## Crystals of three elements, band gap and maximum zone-centre phonon frequency without LO shift from calculation

For 13 crystals of three elements, band gap and maximum zone-centre phonon frequency without LO shift were computed at the LDA level using Quantum ESPRESSO and are summarized in the table. Mean atomic masses are derived from the formulae and do not result from the calculations.

```
crystal	structure	mean atomic mass (u)	band gap (eV)	max. phonon at Γ, no LO shift (cm⁻¹)
Al2PN	P3m1	24.74	0.000	653
ScAlN2	P-6m2	24.99	1.614	687
MgZnO2	R-3m	30.42	2.910	551
ZrSiO4	F-43m	30.55	4.821	1068
CaClF	P4/nmm	31.51	5.329	357
Al2AsN	P4/mmm	35.72	0.000	496
GaAgO2	P3m1	52.40	0.000	747
GaInN2	P-4m2	53.14	0.438	632
Mn3RhN	Pm-3m	56.35	0.000	620
LaSc3C	Pm-3m	57.16	0.000	397
MgSn2Br6	P-31m	82.35	1.500	220
Cd2TeS	P3m1	96.12	0.000	269
AlRu2W	Heusler	103.24	0.000	317
```

Crystals with a higher mean atomic mass tend to have a lower maximum zone-centre phonon frequency without LO shift. Compared with MgZnO2, GaAgO2 has a higher mean atomic mass (52.40 u against 30.42 u), while its maximum zone-centre phonon frequency without LO shift is higher (747 cm⁻¹ against 551 cm⁻¹). The highest maximum zone-centre phonon frequency without LO shift is found for ZrSiO4, the lowest maximum zone-centre phonon frequency without LO shift for MgSn2Br6.